Calculated values of formation energy, effective electron mass and effective hole mass for crystals that contain silicon

For 11 crystals that contain silicon, the formation energy, effective electron mass and effective hole mass were calculated with PBEsol, using VASP 6.6.1, and are given in the following table.

```
crystal        structure  formation energy (eV/atom)  electron mass (mₑ)  hole mass (mₑ)
YNbSiGeO8          I-4m2                      −2.727                 2.3            2.90
Si2AsP3O14            P1                      −2.168                 0.7            2.40
HfSiO4              P2_1                      −3.119                 1.2            1.73
SiGeO4            I4_1md                      −2.282                 0.3            1.26
TiSiO4             P-3m1                      −2.904                 1.2            1.12
Tl2SiF6            Fm-3m                      −2.647                 0.5            1.11
Ba3SrSi4N8            Cm                      −1.290                 1.0            0.78
SrSi2PbO6         P4/mmm                      −2.432                 0.3            0.67
LiSiBS4              I-4                      −0.768                 0.5            0.60
NbRhSi      half-Heusler                      −0.675                 0.2            0.39
Si5Ge2               R3m                       0.010                 0.3            0.19
```

A higher formation energy goes, as a rule, with a smaller effective hole mass. The tendency does not hold for Si2AsP3O14 and TiSiO4. With a formation energy of −2.168 eV/atom, Si2AsP3O14 exceeds TiSiO4 (−2.904 eV/atom), but the effective hole mass of Si2AsP3O14, 2.40 mₑ, is larger than that of TiSiO4, 1.12 mₑ. Of the crystals listed, 6 contain oxygen. Their mean effective hole mass is 1.68 mₑ, while that of the others is 0.61 mₑ.